# Results for crystals that contain zinc: minimum direct gaps

Calculations with TPSS in VASP have given us the minimum direct gaps of 9 crystals that contain zinc, which are set out in the table below. We took the crystal structures as relaxed earlier with r2SCAN. The column for mean atomic mass is derived from the formulas alone and required no calculation.

| crystal | structure | mean atomic mass (u) | minimum direct gap (eV) |
|---|---|---|---|
| CsZn4P3 | P4/mmm | 60.92 | 0.19 |
| Y2ZnP2Br2 | R3m | 66.42 | 0.30 |
| ZnGa2SnN4 | I-42m | 47.45 | 0.66 |
| ZnO | zinc blende | 40.69 | 0.68 |
| ZnRh2O4 | spinel | 47.89 | 1.12 |
| Ta2ZnO6 | P4_2/mnm | 58.14 | 2.99 |
| MgZnO2 | P4mm | 30.42 | 3.01 |
| MgZnO2 | R-3m | 30.42 | 3.04 |
| ZnF2 | rutile | 34.46 | 3.75 |

The largest minimum direct gap in the table belongs to ZnF2 (3.75 eV), and the smallest to CsZn4P3 (0.19 eV). The table suggests that a larger minimum direct gap goes, more often than not, with a lower mean atomic mass. Against this trend, Ta2ZnO6 combines a larger minimum direct gap than ZnGa2SnN4 (2.99 eV versus 0.66 eV) with a mean atomic mass that is higher (58.14 u versus 47.45 u). Ta2ZnO6 and MgZnO2 (R-3m) have almost the same minimum direct gap (2.99 eV and 3.04 eV), yet their mean atomic mass differs clearly, at 58.14 u and 30.42 u.